**Calculated net spin moments per atom for crystals that contain cobalt**

For 8 crystals that contain cobalt, net spin moments per atom were computed at the PBEsol level with FLEUR MaX-R8.1, as listed below. The mean atomic mass is derived from the composition alone, not from the calculations.

| crystal | structure | net moment per atom (μB) | mean atomic mass (u) |
|---|---|---|---|
| Co7W3Mo3 | R3m | 0.12 | 96 |
| Co2Pt3Ru2Si2Ge2 | P3m1 | 0.19 | 101 |
| FeCoB2 | Pmn2_1 | 0.27 | 34 |
| CoIrRu | P3m1 | 0.44 | 117 |
| CoNi9Pt2 | P4/mmm | 0.68 | 81 |
| Fe2Co3Ni2Pt7 | P4mm | 1.07 | 127 |
| InFeCo2 | Heusler | 1.28 | 72 |
| MnFeCo9Pt | P3m1 | 1.59 | 70 |

Net spin moment per atom and mean atomic mass look unrelated across these entries. 4 entries contain iron. Their net spin moment per atom averages 1.05 μB, compared with 0.36 μB for the others. The net spin moment per atom is largest for MnFeCo9Pt at 1.59 μB and smallest for Co7W3Mo3 at 0.12 μB.